Calculated band gaps for crystals of space group R32

In the following table, 9 crystals of space group R32 are compared by their band gaps. These values come from calculations with r2SCAN in VASP. Before these calculations, the crystal structures were relaxed with PBE, which is another method. The mean atomic mass in the table is not a result of the calculations. It follows directly from the formula of each crystal.

\begin{tabular}{lrr}
\hline
crystal & band gap (eV) & mean atomic mass (u) \\
\hline
Na3W5 & 0.0 & 123.5 \\
KCuBi2O6 & 0.0 & 61.7 \\
Ni3S2 & 0.0 & 48.0 \\
Mn6TeSe5 & 1.0 & 71.0 \\
ZrAl2PbO6 & 2.5 & 44.8 \\
BaZrAl2O6 & 3.5 & 37.9 \\
SrZrAl2O6 & 3.9 & 32.9 \\
CaZrAl2O6 & 4.2 & 28.1 \\
MgZrAl2O6 & 4.3 & 26.5 \\
\hline
\end{tabular}

Crystals with a larger band gap mostly have a lower mean atomic mass, although this is a tendency and not a strict rule. Mn6TeSe5 and Ni3S2 go against this tendency. Mn6TeSe5 has the larger band gap of the two (1.0 eV against 0.0 eV), but its mean atomic mass (71.0 u) is higher than that of Ni3S2 (48.0 u). For MgZrAl2O6 4.3 eV, CaZrAl2O6 4.2 eV, SrZrAl2O6 3.9 eV, BaZrAl2O6 3.5 eV, where only one element is replaced by the next one down its group, the band gap goes down with each step. The 5 crystals that contain zirconium have a mean band gap of 3.7 eV, while the others have a mean band gap of 0.2 eV.